## Densities of states near the Fermi level across crystals that contain vanadium

The values in this table are densities of states near the Fermi level for 19 crystals that contain vanadium, calculated in SIESTA 5.4.2 at the RPBE level. The atomic positions and cell shapes were taken from a prior PBEsol relaxation. The mean atomic mass is listed for reference. It is fixed by the formula rather than computed.

```
crystal	DOS within 0.2 eV of the Fermi level (states/eV per atom)	mean atomic mass (u)
Nb4VC5 (R-3m)	0.423	48
VCoSi4 (R-3m)	0.448	37
VO2 (rutile)	0.466	28
TaNbV2Si4 (Pmmm)	0.581	61
Y2V2AlSb (Amm2)	0.837	71
Nb7V (P2/m)	1.480	88
VIn2CS (P-6m2)	0.617	65
Hf2V3N5 (R-3m)	0.662	58
VSi2 (P6_222)	0.574	36
ZrTaV2Si4 (Pmmm)	0.602	61
HfVN2F2 (Pm)	0.386	49
NbVCN (P4/mmm)	0.555	42
VTl2CS (P-6m2)	0.514	101
HfTaV2Si4 (Pmmm)	0.575	72
V6FeAu (Pm-3)	0.990	70
VGaC2 (P3m1)	0.281	36
TiVCN (R3m)	0.411	31
Rb2VCS (P-6m2)	0.615	53
VRuO3 (R32)	0.492	40
```

Crystals with a higher mean atomic mass tend to have a higher density of states near the Fermi level as well, though this is a tendency rather than a strict rule. The trend does not hold everywhere. VTl2CS has a higher mean atomic mass than Hf2V3N5 (101 u vs. 58 u), and still its density of states near the Fermi level (0.514 states/eV per atom) is lower than that of Hf2V3N5 (0.662 states/eV per atom).